Computed electron affinity, band gap and ionisation energy for films that contain antimony

Here are the calculated electron affinity, band gap and ionisation energy of 11 films that contain antimony. Method: WC, run in GPAW. Geometries were taken from an earlier relaxation with PBE.

| crystal | crystal structure | film | electron affinity (eV) | band gap (eV) | ionisation energy (eV) |
|---|---|---|---|---|---|
| Na3Sb(10-10) | P6_3/mmc | 4.6 Å | 2.35 | 0.403 | 2.8 |
| Al2InSb2As(11-20) | P3m1 | 4.4 Å | 3.75 | 1.465 | 5.2 |
| Ga3SbAsP(11-20) | P3m1 | 4.1 Å | 3.85 | 1.406 | 5.3 |
| AlInBiSb(11-20) | R3m | 9.2 Å | 3.92 | 0.635 | 4.6 |
| BiSbTe2Se(010) | Cm | 8.5 Å | 3.95 | 0.899 | 4.8 |
| Al3SbAs2(11-20) | P3m1 | 8.3 Å | 4.08 | 0.932 | 5.0 |
| AlGa2Sb2As(100) | Imm2 | 8.6 Å | 4.09 | 0.515 | 4.6 |
| AlGaSbP(11-20) | R3m | 8.3 Å | 4.10 | 0.954 | 5.1 |
| Ga2SbAs(11-20) | R3m | 10.6 Å | 4.16 | 0.455 | 4.6 |
| InSb(110) | zinc blende | 14.1 Å | 4.17 | 0.378 | 4.6 |
| PbSb2O6(11-20) | P-31m | 8.1 Å | 4.85 | 2.156 | 7.0 |

The largest band gap is found for PbSb2O6(11-20) (2.156 eV), the smallest band gap for InSb(110) (0.378 eV). The band gap and the ionisation energy mostly go together: a larger band gap usually means a higher ionisation energy. Na3Sb(10-10) is an exception. Its band gap is larger than that of InSb(110) (0.403 eV against 0.378 eV), but its ionisation energy is lower (2.8 eV against 4.6 eV).